# Table of Fermi velocity and density of states near the Fermi level for crystals that contain selenium

Using Quantum ESPRESSO 7.5 and LDA, we obtained the Fermi velocity and density of states near the Fermi level of 6 crystals that contain selenium, listed in the table that follows. The geometries used throughout were relaxed beforehand with PBE, a different method from the one used for the properties. The mean atomic mass listed alongside is simply derived from each formula.

\begin{tabular}{lrrr}
\hline
crystal & mean Fermi velocity (×10⁵ m/s) & mean atomic mass (u) & DOS within 0.2 eV of the Fermi level (states/eV per atom) \\
\hline
FeSe (NiAs type) & 1.181 & 67 & 1.428 \\
NiSe (NiAs type) & 4.098 & 69 & 0.654 \\
ScAgSe2 (P4/mmm) & 5.109 & 78 & 0.341 \\
Hg2SeS (R-3m) & 5.408 & 128 & 0.532 \\
MnCuSe2 (R-3m) & 6.112 & 69 & 0.304 \\
CuSe (P4\_2/mmc) & 7.327 & 71 & 0.355 \\
\hline
\end{tabular}

Crystals with a higher Fermi velocity tend to have a lower density of states near the Fermi level, though not necessarily without exceptions. Compare Hg2SeS and ScAgSe2. Hg2SeS has the higher Fermi velocity, 5.408 ×10⁵ m/s against 5.109 ×10⁵ m/s, yet the density of states near the Fermi level of Hg2SeS, at 0.532 states/eV per atom, is higher than the 0.341 states/eV per atom of ScAgSe2. Of all the entries, CuSe reaches the highest Fermi velocity (7.327 ×10⁵ m/s), while FeSe has the lowest Fermi velocity (1.181 ×10⁵ m/s).